Here we turn to 9 crystals that contain silicon. Their volume per atom and density, as listed in the table, come from calculations with PET-OMat-S performed in UPET 0.3.1. The column for mean atomic mass stands apart from the others, being derived from the formula rather than calculated.

```
crystal               volume per atom (Å³)  mean atomic mass (u)  density (g/cm³)
Pd4Ir2SiGe2 (Pm)                      15.2                   109             11.9
Ti2SiPb (P-6m2)                       20.0                    83              6.9
HfV3Si4 (Pm)                          14.2                    55              6.5
Zn2Si (antifluorite)                  17.2                    53              5.1
CoNiSi4 (C2/m)                        12.9                    38              4.9
ZrTi2VSi4 (Pmmm)                      15.2                    44              4.8
SiGe2Sn (Cm)                          25.8                    73              4.7
Si11Sn (P3m1)                         21.5                    36              2.8
Si9Ge (Imm2)                          20.7                    33              2.6
```

A higher mean atomic mass generally goes along with a higher density in this table. A comparison of SiGe2Sn with Zn2Si runs the other way. With 73 u against 53 u, the mean atomic mass of SiGe2Sn is higher, while its density, 4.7 g/cm³ against 5.1 g/cm³, is lower.

Heavier atoms would by themselves make SiGe2Sn denser than Zn2Si. The volume per atom, however, is 25.8 Å³ for SiGe2Sn and only 17.2 Å³ for Zn2Si, and because density is mass over volume per atom, the larger volume gives SiGe2Sn the lower density. At the upper end of the density values stands Pd4Ir2SiGe2 with 11.9 g/cm³. The lower end is held by Si9Ge, with 2.6 g/cm³.